**Density of states near the Fermi level and defect formation energy for a set of point defects in crystals that contain silicon**

Below are the density of states near the Fermi level and defect formation energy of 11 point defects in crystals that contain silicon. They come from LDA calculations in VASP 6.6.1.

| crystal | crystal structure | defect | DOS within 0.4 eV of the Fermi level (states/eV per atom) | defect formation energy (eV) |
|---|---|---|---|---|
| LaTi3Si4 | Pm | Si vacancy (site 2 of 4), cell of 31 atoms | 0.677 | 1.1 |
| Si2Ge5C | P3m1 | Si vacancy (next to 4 Ge), −0.5% biaxial strain in the (0001) plane, cell of 31 atoms | 0.210 | 1.6 |
| Y2Ti2SiGe | P4mm | Ti vacancy, cell of 23 atoms | 1.187 | 2.6 |
| VPt2Si3 | Pmc2_1 | Pt vacancy (next to 2 Pt, 5 Si and 3 V), cell of 23 atoms | 0.383 | 2.8 |
| W2MoSi5Ge | Fmm2 | Si vacancy (next to 3 Ge, 3 Mo, 2 Si and 2 W), cell of 26 atoms | 0.351 | 2.6 |
| Co3NiSi8 | I4/mmm | Ni interstitial, cell of 25 atoms | 0.223 | 0.0 |
| SiGe7Sn4 | P3m1 | Si-on-Ge antisite (site 7 of 7), cell of 36 atoms | 0.146 | 0.2 |
| Si2GeC | R3m | Si-on-Ge antisite (site 1 of 2), cell of 32 atoms | 0.206 | −0.3 |
| Si4GeC | Imm2 | H interstitial, cell of 31 atoms | 0.130 | −0.1 |
| NbPt2Si3 | Pmc2_1 | Nb-on-Pt antisite (5-fold site), cell of 24 atoms | 0.348 | 2.4 |
| Pd2Si | P-62m | Pd vacancy (4-fold site), cell of 26 atoms | 0.220 | 1.6 |

The highest density of states near the Fermi level in the table belongs to the Ti vacancy in Y2Ti2SiGe (1.187 states/eV per atom). The lowest density of states near the Fermi level belongs to the H interstitial in Si4GeC (0.130 states/eV per atom). The density of states near the Fermi level largely follows the defect formation energy. Crystals with a higher defect formation energy mostly show a higher density of states near the Fermi level. The Nb-on-Pt antisite in NbPt2Si3 and the Si vacancy in LaTi3Si4 go against this trend. The defect formation energy of the Nb-on-Pt antisite in NbPt2Si3 is higher (2.4 eV against 1.1 eV). Yet its density of states near the Fermi level is lower: 0.348 states/eV per atom against 0.677 states/eV per atom.

The defects are neutral, and their energies are given for exchange of atoms with the pure elements.